## Crystals of space group Immm compared by longitudinal speed of sound, Young's modulus and bulk modulus

For 16 crystals of space group Immm, the longitudinal speed of sound, Young's modulus and bulk modulus were calculated with the unnamed plane-wave code at the PBEsol level and are given in the table.

```
crystal      longitudinal speed of sound (km/s)  Young's modulus (GPa)  bulk modulus (GPa)
Pb3Se2S                                   3.443                     78               55.65
Mg2SnTe3                                  3.930                     68               48.69
InAs                                      3.940                     73               71.55
Li4AgBr2Cl3                               4.000                     43               34.97
Sn3Se2S                                   4.095                     81               57.13
KNa2Cl3                                   4.268                     31               22.35
SrCd2O3                                   4.787                    102              104.60
Y2TaAs3O                                  4.877                    108              109.05
Al2Se3                                    4.886                     97               56.44
Ge3Se2S                                   4.970                    121               67.88
MgZn3F8                                   5.951                    104              107.41
Mn3Fe6SiGe2                               6.370                    200              250.05
Hf2GeSnO8                                 6.559                    259              211.89
VMo3                                      6.585                    299              262.69
IrRu3O8                                   7.134                    272              289.71
Ti2VC3                                   10.309                    507              287.75
```

The Young's modulus and the longitudinal speed of sound tend to increase together: crystals with a higher Young's modulus mostly have a higher longitudinal speed of sound. One exception is Pb3Se2S. Its Young's modulus is higher than that of KNa2Cl3 (78 GPa against 31 GPa), but its longitudinal speed of sound, 3.443 km/s, is lower than that of KNa2Cl3, 4.268 km/s. In the series Ge3Se2S 4.970 km/s, Sn3Se2S 4.095 km/s, Pb3Se2S 3.443 km/s, one element is replaced by the next one down its group, and the longitudinal speed of sound decreases at every step.